I computed defect formation energy and outward shift of the neighbours for 13 tellurium vacancies in crystals that contain sulfur with PBE+D3(BJ), using GPAW. The results are in the table.

```
crystal      crystal structure                                                                   defect  defect formation energy (eV)  mean outward shift of neighbours (Å)
VMoTe3S                   P3m1                               Te vacancy (site 2 of 3), cell of 23 atoms                           1.4                                 0.247
Mo4Te2Se3S3                 Pm                               Te vacancy (site 1 of 2), cell of 23 atoms                           2.1                                -0.071
Hf2TeS3                   P3m1                                             Te vacancy, cell of 23 atoms                           2.9                                -0.009
HfTeS                    P-6m2                                             Te vacancy, cell of 23 atoms                           1.9                                 0.266
W2TeS3                    P3m1                                             Te vacancy, cell of 23 atoms                           1.6                                -0.090
TaMoTeS3                  P3m1                                             Te vacancy, cell of 23 atoms                           2.3                                -0.058
WTeS                     P-6m2                                             Te vacancy, cell of 23 atoms                           1.9                                -0.142
Bi4Te3S3                    Cm                              Te vacancy (next to 6 Bi), cell of 29 atoms                           1.6                                -0.200
WMoTe2S2                 P-6m2  Te vacancy, −0.75% biaxial strain in the (0001) plane, cell of 23 atoms                           1.9                                -0.087
Zr2TeSeS2                 P3m1                                             Te vacancy, cell of 23 atoms                           1.6                                 0.192
HfTeS2                  P2_1/m                                             Te vacancy, cell of 31 atoms                           0.1                                -0.369
W4Te3S5                     Pm                               Te vacancy (site 1 of 3), cell of 23 atoms                           2.2                                -0.126
WMoTeS3                   P3m1                                             Te vacancy, cell of 23 atoms                           1.7                                -0.065
```

In this table the defect formation energy does not follow the outward shift of the neighbours in any clear way. The Te vacancy in HfTeS has the largest outward shift of the neighbours in the table, 0.266 Å. The Te vacancy in HfTeS2 has the smallest, -0.369 Å.

The defects are neutral, and their energies are for atoms exchanged with the pure elements.